## Films that contain palladium: density of states near the Fermi level and work function

This table gathers calculated density of states near the Fermi level and work function for 9 films that contain palladium. The calculations were done in GPAW 26.7.0 with r2SCAN. All structures used here had first been relaxed with PBEsol.

| crystal | crystal structure | film | DOS within 0.2 eV of the Fermi level (states/eV per atom) | work function (eV) |
|---|---|---|---|---|
| LiPd(110) | CsCl type | 10.4 Å | 0.3 | 3.9 |
| Hf2Pd(110) | I4/mmm | 9.2 Å | 0.7 | 4.0 |
| PdSn4(001) | Ccce | 6.4 Å | 0.4 | 4.2 |
| CoPdGe2(100) | Pmn2_1 | 6.8 Å | 0.5 | 4.6 |
| NbPd3(100) | I4/mmm | 7.8 Å | 0.9 | 4.7 |
| NiPd2IrGe2(001) | P-4m2 | 6.4 Å | 0.6 | 4.7 |
| CuPd(0001) | – | 8 Å, Pd at the surface | 0.4 | 5.2 |
| Au3Pd(100) | I4/mmm | 4.1 Å | 0.4 | 5.4 |
| Pd3Te4S2(10-10) | – | 10 Å, S at the surface | 0.4 | 5.6 |

In this table the work function and the density of states near the Fermi level are not related in any clear way. The work function spans from 3.9 eV for LiPd(110) to 5.6 eV for Pd3Te4S2(10-10).